Computed distance to the site's neighbours, gap between filled and empty levels and change in volume per atom for a set of platinum-doped crystals that contain oxygen

For each of 10 platinum-doped crystals that contain oxygen, the distance to the site's neighbours, gap between filled and empty levels and change in volume per atom given in the table were obtained from r2SCAN calculations carried out with VASP.

```
crystal  crystal structure                      defect  mean distance to neighbours (Å)  gap between filled and empty levels (eV)  change in volume (%)
Al2O3                 R-3c  Pt-doped, cell of 40 atoms                            2.086                                     0.000                   2.8
Cu2O                 Pn-3m  Pt-doped, cell of 24 atoms                            2.037                                     0.000                   1.2
RhBO3                 R-3c  Pt-doped, cell of 40 atoms                            2.080                                     0.000                   1.3
AlCuO2            P6_3/mmc  Pt-doped, cell of 32 atoms                            1.998                                     0.000                   0.6
CuBiSeO             P4/nmm  Pt-doped, cell of 32 atoms                            2.835                                     0.000                   2.7
MgO              rock salt  Pt-doped, cell of 54 atoms                            2.236                                     1.674                   1.6
Na2SO4                Fddd  Pt-doped, cell of 28 atoms                            2.537                                     1.690                   1.0
TiO2              I4_1/amd  Pt-doped, cell of 30 atoms                            1.998                                     2.060                   0.9
SrTiO3    cubic perovskite  Pt-doped, cell of 40 atoms                            1.989                                     2.163                   0.4
ZrO2                P2_1/c  Pt-doped, cell of 24 atoms                            2.173                                     2.509                  -0.3
```

In the majority of cases, the crystals of larger gap between filled and empty levels are those of smaller change in volume per atom. Pt-doped MgO and Pt-doped AlCuO2 go against this tendency. Pt-doped MgO has the larger gap between filled and empty levels of the two (1.674 eV against 0.000 eV). Yet its change in volume per atom is larger: 1.6 % against 0.6 %. The mean gap between filled and empty levels is 0.000 eV for the 3 entries that contain copper and 1.442 eV for all other entries.